**Computed ionisation energy and surface energy of films with (11-20) faces**

Calculated here with PBE in Quantum ESPRESSO 7.5: ionisation energy and surface energy of 10 films with (11-20) faces, one row per crystal.

| crystal | crystal structure | film | ionisation energy (eV) | surface energy (J/m²) |
|---|---|---|---|---|
| CdSiAs2(11-20) | R3m | 8.3 Å | 4.866 | 0.20 |
| Mg2ZnHgTe4(11-20) | R3m | 11.4 Å | 5.314 | 0.22 |
| KBiS2(11-20) | R-3m | 8.3 Å | 4.500 | 0.28 |
| CdSnSb2(11-20) | R3m | 9.4 Å | 4.539 | 0.32 |
| Al2In3Sb3As2(11-20) | R3m | 8.9 Å | 4.843 | 0.37 |
| CdPb3S4(11-20) | R-3m | 6.2 Å | 4.782 | 0.40 |
| MgRuN2(11-20) | R3m | 9.8 Å | 3.805 | 0.44 |
| AlGaB2N4(11-20) | P3m1 | 7.2 Å | 5.078 | 0.70 |
| La3LuO6(11-20) | P3m1 | 5.8 Å | 3.836 | 0.98 |
| Mg2ZnCdO4(11-20) | R3m | 7.8 Å | 5.805 | 1.27 |

Range of surface energy: from 0.20 J/m² for CdSiAs2(11-20) up to 1.27 J/m² for Mg2ZnCdO4(11-20). Across these crystals, surface energy and ionisation energy do not follow each other in any evident way.